The table below lists the longitudinal speed of sound, formation energy and transverse speed of sound of 18 crystals of space group Pm, all calculated with SevenNet-0 in SevenNet.

| crystal | longitudinal speed of sound (km/s) | formation energy (eV/atom) | transverse speed of sound (km/s) |
|---|---|---|---|
| Co3IrSi3Ge | 5.634 | −0.52 | 2.68 |
| La2C2BrN4Cl | 4.761 | −1.29 | 2.37 |
| Zr2HfWSi4 | 5.277 | −0.71 | 2.50 |
| Cu5PdSn2 | 3.956 | −0.12 | 1.46 |
| CaMg7O2F12 | 6.610 | −3.33 | 3.69 |
| Al5CoCuPt2Ir | 4.123 | −0.78 | 1.25 |
| GaIn2BAs4 | 3.837 | −0.03 | 1.89 |
| Zr4Pt3RuSi4 | 4.982 | −1.10 | 2.20 |
| Lu2SiGeO7 | 5.257 | −2.97 | 2.96 |
| In8As5P3 | 3.799 | −0.22 | 1.99 |
| HfCo2PtSi4 | 4.909 | −0.55 | 2.19 |
| Zr3WSi2Ge2 | 5.095 | −0.62 | 2.15 |
| NiPtIr2Ge4 | 3.781 | −0.40 | 1.56 |
| Mg3Zn4CdO8 | 6.087 | −1.86 | 2.90 |
| NiPtSiGe | 4.361 | −0.51 | 1.81 |
| Ni6Pd2SiGe7 | 4.633 | −0.36 | 1.86 |
| ZrTiNb2Si4 | 6.262 | −0.76 | 3.17 |
| Co2Ni3Pd3Ge8 | 4.413 | −0.33 | 1.76 |

The highest transverse speed of sound in the table belongs to CaMg7O2F12 (3.69 km/s). The lowest belongs to Al5CoCuPt2Ir (1.25 km/s). In most rows, the longitudinal speed of sound is higher when the transverse speed of sound is higher. This is a tendency rather than a strict rule. Compare In8As5P3 and Co2Ni3Pd3Ge8. In8As5P3 has the higher transverse speed of sound, 1.99 km/s against 1.76 km/s. But its longitudinal speed of sound, 3.799 km/s, is lower than the 4.413 km/s of Co2Ni3Pd3Ge8. Here is one more exception to the tendency. Compare La2C2BrN4Cl (transverse speed of sound: 2.37 km/s, longitudinal speed of sound: 4.761 km/s) with Zr3WSi2Ge2 (transverse speed of sound: 2.15 km/s, longitudinal speed of sound: 5.095 km/s). Of the two, La2C2BrN4Cl has the higher transverse speed of sound, but its longitudinal speed of sound is lower. If we pick out the 3 crystals that contain oxygen, their mean transverse speed of sound is 3.18 km/s, compared with 2.06 km/s for the remaining ones. Some of the crystals in this list exist only on paper. Calculations of this kind do not settle whether all of them can be made.